### Volume per atom and density for crystals of space group Pmm2

Calculated volume per atom and density for 12 crystals of space group Pmm2 are given in the table. The calculations used GFN1-xTB as implemented in tblite 0.8.0. Unlike the other columns, the mean atomic mass is taken from the formula rather than from any calculation.

| crystal | volume per atom (Å³) | mean atomic mass (u) | density (g/cm³) |
|---|---|---|---|
| NiRu11 | 13.956 | 98 | 11.606 |
| Si3Ge3PbC | 21.386 | 65 | 5.060 |
| Si5Sn3 | 25.475 | 62 | 4.046 |
| Ga3InSbP3 | 24.314 | 67 | 4.599 |
| Ga3InSbAs3 | 25.290 | 84 | 5.503 |
| Ga3InSbN3 | 15.894 | 61 | 6.370 |
| AlInAsP | 24.315 | 62 | 4.229 |
| Ge7Sn | 25.170 | 78 | 5.171 |
| InB7P4N4 | 12.505 | 23 | 3.074 |
| Si2GeSn | 24.665 | 62 | 4.166 |
| SiGe2Sn | 25.543 | 73 | 4.747 |
| Al3InP4 | 22.661 | 40 | 2.928 |

As a rule, though not without exceptions, a higher density goes together with a higher mean atomic mass in this table. This does not hold for Ga3InSbN3 and Ga3InSbP3. Although the density of Ga3InSbN3 is higher (6.370 g/cm³ compared with 4.599 g/cm³), its mean atomic mass is lower (61 u compared with 67 u).

The lower density of Ga3InSbP3 follows entirely from the space its atoms occupy. Its volume per atom is 24.314 Å³, against 15.894 Å³ for Ga3InSbN3, and this more than compensates for the higher mean atomic mass, density being mean atomic mass divided by volume per atom. For the 4 crystals that contain phosphorus, the density averages 3.708 g/cm³. The remaining crystals average 5.834 g/cm³.